## Crystals of space group P6_3/mmc: minimum optical phonon frequency, band gap and volume per atom

I calculated the minimum optical phonon frequency, band gap and volume per atom of 8 crystals of space group P6_3/mmc with PBE in VASP 6.6.1, and the table below lists the results.

| crystal | min. optical phonon at Γ (cm⁻¹) | band gap (eV) | volume per atom (Å³) |
|---|---|---|---|
| AlC | 145.5 | 0.00 | 11.57 |
| LiAgO | −60.8 | 0.00 | 11.70 |
| InAgO2 | 28.3 | 0.24 | 15.36 |
| MoP2 | 91.4 | 0.00 | 16.56 |
| TiGe | 102.3 | 0.00 | 21.70 |
| BaO | 76.2 | 2.27 | 25.18 |
| Ba3BiN | 25.0 | 0.65 | 35.51 |
| RbCl | 42.3 | 4.52 | 46.07 |

I see the band gap and the volume per atom rising together in most cases: a crystal with a larger band gap usually has a larger volume per atom. InAgO2 does not fit this: its band gap is larger than that of TiGe (0.24 eV against 0.00 eV), yet its volume per atom is smaller (15.36 Å³ against 21.70 Å³). I expect these PBE band gaps to be smaller than measured ones, as is usual for this method. A negative value in this table of phonon frequencies stands for an imaginary frequency. I take that to mean the structure is not stable in this form.